Mean nearest-neighbour distance, band gap and density of crystals that contain selenium

Here we give the mean nearest-neighbour distance, band gap and density for 15 crystals that contain selenium. These are calculated values, obtained with r2SCAN in the unnamed code.

| crystal | structure | mean nearest-neighbour distance (Å) | band gap (eV) | density (g/cm³) |
|---|---|---|---|---|
| Mg6Se5S | P-62m | 2.6828 | 3.2 | 3.9 |
| AlGaCu2Se2S2 | C2 | 2.3163 | 1.3 | 4.6 |
| MgCd5Se3S3 | P3m1 | 2.5609 | 1.2 | 4.8 |
| GaCd2AgSe2S2 | Fmm2 | 2.4237 | 1.2 | 5.2 |
| Mg4CdTe4Se | R-3m | 2.9288 | 0.4 | 5.2 |
| Mg2Cd2HgTeSe4 | C2 | 2.6221 | 1.4 | 5.2 |
| WMoSe6 | P4/mmm | 2.4520 | 0.0 | 5.3 |
| Y4Se3 | R-3m | 2.8622 | 0.0 | 5.4 |
| K2Au2GeSe4 | Fddd | 2.6310 | 1.7 | 5.6 |
| Cd4Te3Se | P-43m | 2.7444 | 1.0 | 5.6 |
| Zn2SeS | C2/m | 2.5274 | 0.0 | 5.7 |
| Sn3Te2Se | P-3m1 | 3.1054 | 0.0 | 6.3 |
| MgSn2Pb2Se5 | Imm2 | 2.9091 | 0.3 | 6.6 |
| ZnHgTeSe | P3m1 | 2.6093 | 0.0 | 6.8 |
| RuTeSe | Pmn2_1 | 2.5233 | 0.7 | 8.2 |

The mean nearest-neighbour distance ranges from 2.3163 Å for AlGaCu2Se2S2 to 3.1054 Å for Sn3Te2Se. The mean nearest-neighbour distance and the density appear to vary independently here.